Each row of the table is one of 15 crystals of two elements, and the columns give the shear modulus, elastic constant C11 and elastic constant C44. All values come from calculations with WC, run in SIESTA.

| crystal | structure | shear modulus (GPa) | C11 (GPa) | C44 (GPa) |
|---|---|---|---|---|
| VN | rock salt | 170.7 | 671 | 132.0 |
| SiC | wurtzite | 186.8 | 501 | 154.0 |
| SiC | P6_3mc | 188.0 | 494 | 160.1 |
| FeSi | P2_13 | 135.8 | 396 | 140.5 |
| BeO | zinc blende | 160.0 | 381 | 229.2 |
| Ti3Cu | Pm-3n | 58.0 | 236 | 47.9 |
| AlF3 | ReO3 type | 81.5 | 229 | 115.3 |
| SnO2 | P4_2/mnm | 78.9 | 209 | 81.5 |
| Si3Sn | P-4m2 | 46.4 | 145 | 55.4 |
| Mg2Si | antifluorite | 48.5 | 125 | 47.5 |
| Mg2Ge | antifluorite | 45.8 | 119 | 44.6 |
| InP | wurtzite | 31.5 | 111 | 26.1 |
| NaGe2 | CdI2 type | 16.1 | 88 | 9.2 |
| SrTe2 | I4/mcm | 20.0 | 62 | 21.3 |
| InBi | P4/nmm | 16.7 | 62 | 28.2 |

Of all crystals in the table, SiC (P6_3mc) has the highest shear modulus (188.0 GPa) and NaGe2 the lowest (16.1 GPa). As a general tendency, the elastic constant C11 is higher where the shear modulus is higher. Compare SiC (P6_3mc) with VN. Although SiC (P6_3mc) has the higher shear modulus (188.0 GPa, against 170.7 GPa for VN), its elastic constant C11 of 494 GPa is lower than the 671 GPa of VN.